# Effective hole mass, minimum direct gap, volume per atom and density for a set of crystals that contain lead

The table lists the effective hole mass, minimum direct gap, volume per atom and density of 11 crystals that contain lead. All values were calculated with r2SCAN in VASP.

| crystal | hole mass (mₑ) | minimum direct gap (eV) | volume per atom (Å³) | density (g/cm³) |
|---|---|---|---|---|
| HfPbO3 (I4/m) | 1.174 | 2.81 | 16.8 | 8.5 |
| SnPbBr2F2 (P4mm) | 1.231 | 2.66 | 22.2 | 6.5 |
| Zn5PbSe3S3 (Cm) | 0.665 | 2.05 | 23.3 | 5.2 |
| KPbBr3 (cubic perovskite) | 0.172 | 2.04 | 41.5 | 3.9 |
| LiPbBr3 (cubic perovskite) | 0.165 | 2.00 | 40.9 | 3.7 |
| PbTiO3 (cubic perovskite) | 0.452 | 1.94 | 12.1 | 8.3 |
| Cd2Pb3Se5 (C2/m) | 0.245 | 1.47 | 26.9 | 7.7 |
| Pb4Se3S (P-6m2) | 0.276 | 1.46 | 35.2 | 6.5 |
| MgPb4Se2S3 (Cm) | 0.232 | 1.36 | 26.1 | 7.0 |
| CdPbTeS (R3m) | 0.458 | 1.25 | 27.2 | 7.3 |
| Ag3PbP7 (P2_1/m) | 0.575 | 0.89 | 20.9 | 5.4 |

The volume per atom is largest for KPbBr3, with 41.5 Å³. It is smallest for PbTiO3, with 12.1 Å³. The table shows an inverse link. A larger volume per atom mostly comes with a smaller effective hole mass. Compare SnPbBr2F2 with PbTiO3. The volume per atom is larger for SnPbBr2F2 (22.2 Å³) than for PbTiO3 (12.1 Å³). Still, the effective hole mass of SnPbBr2F2 is larger, at 1.231 mₑ against 0.452 mₑ. The 3 crystals that contain bromine have a mean volume per atom of 34.9 Å³. For the others, the mean is 23.6 Å³.